### Computed density and volume per atom of selected crystals that contain aluminium

The table lists the density and volume per atom of 11 crystals that contain aluminium, calculated with PET-OMAD-S+D3(BJ) in UPET 0.3.1. The mean atomic mass in the table is not a calculated result but follows directly from the formula.

| crystal | density (g/cm³) | volume per atom (Å³) | mean atomic mass (u) |
|---|---|---|---|
| ScAl5N6 (R32) | 3.599 | 10.15 | 22.0 |
| InAlN2 (Pmn2_1) | 5.636 | 12.51 | 42.5 |
| AlIn3N4 (Cm) | 6.399 | 13.87 | 53.4 |
| Al2GaInN4 (P3m1) | 5.232 | 11.68 | 36.8 |
| AlIn3As4 (R3m) | 5.352 | 26.03 | 83.9 |
| Al2InN3 (Cmc2_1) | 4.979 | 11.72 | 35.1 |
| AlGa6InN8 (Pm) | 6.049 | 11.53 | 42.0 |
| Al5SbAs2P2 (I-4m2) | 3.482 | 22.34 | 46.8 |
| Al2GaInN4 (Cm) | 5.240 | 11.67 | 36.8 |
| Al2O3 (P6_1) | 2.844 | 11.91 | 20.4 |
| Ba3AlAs3 (Cmce) | 5.171 | 30.45 | 94.8 |

The mean atomic mass and the volume per atom tend to rise together: a higher mean atomic mass usually goes with a larger volume per atom. AlGa6InN8 goes against this tendency: its mean atomic mass is higher than that of Al2O3 (42.0 u against 20.4 u), yet its volume per atom is smaller (11.53 Å³ against 11.91 Å³).

Ba3AlAs3 has the largest volume per atom in the table, 30.45 Å³, and ScAl5N6 has the smallest, 10.15 Å³. For the 3 crystals that contain arsenic, the mean volume per atom comes to 26.27 Å³. The remaining crystals have a mean of 11.88 Å³.